What the table holds is the minimum direct gap and ionisation energy of 13 films that contain hafnium, and every value comes from an HSE06@PBE calculation run in GPAW 26.7.0. Just so it's clear where the structures come from, they had been relaxed with PBEsol beforehand, not with the method used for these values.

| crystal | crystal structure | film | minimum direct gap (eV) | ionisation energy (eV) |
|---|---|---|---|---|
| HfSiC2(11-20) | P3m1 | 8.3 Å | 1.93 | 4.420 |
| Li2HfF6(10-10) | P-31m | 17.2 Å | 9.76 | 10.606 |
| HfGeTe4(110) | Cmc2_1 | 3.8 Å | 1.89 | 5.367 |
| Hf2SeO3(100) | – | 10 Å, Se at the surface | 1.73 | 6.137 |
| Hf2In2O7(010) | C2/m | 4.5 Å | 4.19 | 7.802 |
| Cs2HfS3(010) | P2_1/m | 3.9 Å | 3.68 | 5.253 |
| ZrHfSO3(010) | – | 10 Å, S at the surface | 3.83 | 7.654 |
| Hf3Sn3Se4O8(010) | – | 7 Å, Se at the surface | 1.76 | 6.270 |
| HfSnS4(110) | Imma | 10.3 Å | 1.99 | 6.833 |
| HfO2(010) | P2_1/c | 7.8 Å | 3.36 | 4.929 |
| CaHfO2F2(11-20) | R3m | 5.5 Å | 6.18 | 8.424 |
| HfGeO4(001) | I4_1/a | 5.2 Å | 5.58 | 8.714 |
| Zr3Hf3Se4O8(001) | – | 8 Å, Se at the surface | 2.64 | 6.963 |

On the whole, ionisation energy and minimum direct gap go up together, in the sense that crystals whose ionisation energy is higher mostly have a larger minimum direct gap. Take Hf3Sn3Se4O8(010) and HfO2(010), though. The ionisation energy of Hf3Sn3Se4O8(010) is higher, 6.270 eV to 4.929 eV, but its minimum direct gap, at 1.76 eV, is smaller than the 3.36 eV of HfO2(010). If you put Hf2SeO3(100) next to HfSiC2(11-20), you see the tendency fail again. The ionisation energy of Hf2SeO3(100) is higher (6.137 eV against 4.420 eV), but its minimum direct gap (1.73 eV) is smaller than that of HfSiC2(11-20) (1.93 eV). Split the table into the 3 crystals that contain selenium and the others, and the mean minimum direct gap is 2.04 eV for the first group and 4.24 eV for the second. Nothing in the table has a minimum direct gap above that of Li2HfF6(10-10), 9.76 eV, or below that of Hf2SeO3(100), 1.73 eV.